## The change in volume per atom, density of states near the Fermi level and distance to the site's neighbours of point defects in crystals that contain silicon

The change in volume per atom, density of states near the Fermi level and distance to the site's neighbours of 15 point defects in crystals that contain silicon are shown below. They were computed with Quantum ESPRESSO 7.5 at the PBEsol level.

| crystal | crystal structure | defect | change in volume (%) | DOS within 0.4 eV of the Fermi level (states/eV per atom) | mean distance to neighbours (Å) |
|---|---|---|---|---|---|
| SiSn7 | P-43m | C-doped, cell of 32 atoms | -2.843 | 0.133 | 2.2772 |
| Si5C | C2/m | 10% B | -8.117 | 0.148 | 1.7183 |
| AlIr2Si2 | P-3m1 | 16.7% Cu | 0.803 | 0.152 | 2.6085 |
| Si3Ge2C | Imm2 | 16.7% Ga, +1.6% biaxial strain in the (001) plane | 1.871 | 0.199 | 2.2263 |
| CoNiSi4 | R-3m | Pt-doped, cell of 24 atoms | 3.485 | 0.203 | 2.4362 |
| Si3C2 | R3m | 25% B | 3.489 | 0.214 | 1.6056 |
| NbSi2 | P6_422 | Hf-doped, cell of 27 atoms | 1.016 | 0.303 | 2.7282 |
| NiSi | Pnma | 12.5% As | 2.137 | 0.316 | 2.4639 |
| NbSi2C3 | P3m1 | B-doped, cell of 24 atoms | 1.276 | 0.328 | 2.0324 |
| NbSiC2 | P3m1 | 25% N | -2.408 | 0.390 | 2.0243 |
| V5SiB2 | I4/mcm | 25% C | -1.511 | 0.390 | 1.8852 |
| NiPtSi2 | P4mm | 12.5% Pb | 3.950 | 0.401 | 2.7852 |
| Ti5NiPd2Si8 | Pm | 20% Ta | 0.605 | 0.488 | 2.6174 |
| Ti5Si3 | P6_3/mcm | Ge-doped, cell of 32 atoms | 0.345 | 0.690 | 2.7185 |
| V2SiC | R-3m | 25% N | -0.494 | 0.925 | 1.9735 |

These crystals show no clear trend in the distance to the site's neighbours with the density of states near the Fermi level. The lowest density of states near the Fermi level is found for C-doped SiSn7, with 0.133 states/eV per atom. The highest is found for V2SiC with 25% N, with 0.925 states/eV per atom.